A comparison of band gap, formation energy and mean nearest-neighbour distance across crystals that contain magnesium

The following table lists 8 crystals that contain magnesium together with their band gap, formation energy and mean nearest-neighbour distance, values that were obtained from r2SCAN calculations carried out in the unnamed code. The mean atomic mass listed in the table is not a result of the calculations but follows directly from the chemical formula. These results say nothing about whether each crystal can be made in practice, and some of the structures considered are purely hypothetical.

```
crystal       structure  mean atomic mass (u)  band gap (eV)  formation energy (eV/atom)  mean nearest-neighbour distance (Å)
BaSr2MgSi2O8      P-3m1                    37            5.8                       -3.27                                1.851
MgCd4Te4S            Cm                   102            1.4                       -0.70                                2.708
MgCdSi2As4          I-4                    62            1.6                       -0.32                                2.429
Mg2As2O7           C2/m                    28            4.3                       -2.05                                1.746
Ca4MgGe4Pb3       P-43m                    91            0.0                       -0.34                                3.020
MgZn3Cd2O6         P31m                    45            1.1                       -1.66                                1.992
Y3MgN             Pm-3m                    61            0.0                       -0.85                                2.642
Ba2MgTeO6         Fm-3m                    52            2.9                       -2.52                                2.146
```

In most cases, a crystal whose mean nearest-neighbour distance is larger than that of another also has the higher mean atomic mass of the two, though some pairs depart from this pattern. An exception can be seen in Ca4MgGe4Pb3 compared with MgCd4Te4S, since Ca4MgGe4Pb3 has a larger mean nearest-neighbour distance (3.020 Å as opposed to 2.708 Å) but a lower mean atomic mass (91 u as opposed to 102 u). Of all the crystals listed, Ca4MgGe4Pb3 shows the largest mean nearest-neighbour distance (3.020 Å), while the smallest mean nearest-neighbour distance belongs to Mg2As2O7 (1.746 Å).